Calculations with r2SCAN, run in the unnamed plane-wave code, supply the maximum gap near the Fermi level, distance to the site's neighbours and change in volume per atom of the 12 antimony-doped crystals in the table.

```
crystal    crystal structure                      defect  max. gap near the Fermi level (eV)  mean distance to neighbours (Å)  change in volume (%)
CuPN2                  I-42d  Sb-doped, cell of 40 atoms                                1.35                            1.962                 3.526
GaN                 wurtzite  Sb-doped, cell of 36 atoms                                1.28                            2.254                 2.986
CdSe             zinc blende  Sb-doped, cell of 32 atoms                                1.05                            2.808                 2.379
MgHg3Te4               I-42m  Sb-doped, cell of 32 atoms                                0.34                            2.749                -0.295
HfSn3O8                 C222  Sb-doped, cell of 48 atoms                                2.79                            2.057                 0.742
ScIn3S6                   R3  Sb-doped, cell of 30 atoms                                0.65                            2.893                 2.835
Si5Ge4Sn                Imm2  Sb-doped, cell of 50 atoms                                0.33                            2.632                 0.790
Sn2PbSe2S               P3m1  Sb-doped, cell of 24 atoms                                0.20                            2.928                 0.506
Si3Ge11                   Cm  Sb-doped, cell of 28 atoms                                0.51                            2.643                 2.799
ZnSiP2                 I-42d  Sb-doped, cell of 40 atoms                                0.74                            2.675                 2.148
MnSiN2                Pna2_1  Sb-doped, cell of 32 atoms                                0.88                            2.073                 3.754
Ge4Te3S                   Cm  Sb-doped, cell of 32 atoms                                0.32                            2.757                 1.005
```

- The maximum gap near the Fermi level and the distance to the site's neighbours mostly move in opposite directions in this table.
- Sb-doped CdSe and Sb-doped Si5Ge4Sn run against this trend: Sb-doped CdSe has the larger maximum gap near the Fermi level (1.05 eV against 0.33 eV), yet its distance to the site's neighbours is larger, 2.808 Å against 2.632 Å.
- Averaged over the 3 crystals that contain germanium, the maximum gap near the Fermi level comes to 0.39 eV, compared with 1.03 eV for the rest.